# Computed Fermi velocities of crystals that contain aluminium

We calculated Fermi velocities for 9 crystals that contain aluminium. The method was LDA, and the program was FLEUR. Before these calculations, the structures had been relaxed with PBEsol. The mean atomic mass comes directly from the formula, not from the calculations.

| crystal | structure | mean atomic mass (u) | mean Fermi velocity (×10⁵ m/s) |
|---|---|---|---|
| TiAlRhIr | P4mm | 92.5 | 3.055 |
| AlPd3 | Cu3Au type | 86.6 | 3.526 |
| TiNbAl2 | Pmmm | 48.7 | 3.867 |
| Al2CoCu | P4/mmm | 44.1 | 4.453 |
| AlNiCu | P3m1 | 49.7 | 5.018 |
| LiAl | Fd-3m | 17.0 | 5.368 |
| AlRu | CsCl type | 64.0 | 5.704 |
| AlP | rock salt | 29.0 | 6.528 |
| AlCuIr | Pmmm | 94.2 | 7.962 |

In these data, the Fermi velocity does not follow the mean atomic mass in any clear way. AlCuIr has the highest Fermi velocity in the table, at 7.962 ×10⁵ m/s. TiAlRhIr has the lowest, at 3.055 ×10⁵ m/s. The mean atomic mass hardly separates TiAlRhIr (92.5 u) from AlCuIr (94.2 u). The Fermi velocity does, at 3.055 ×10⁵ m/s and 7.962 ×10⁵ m/s.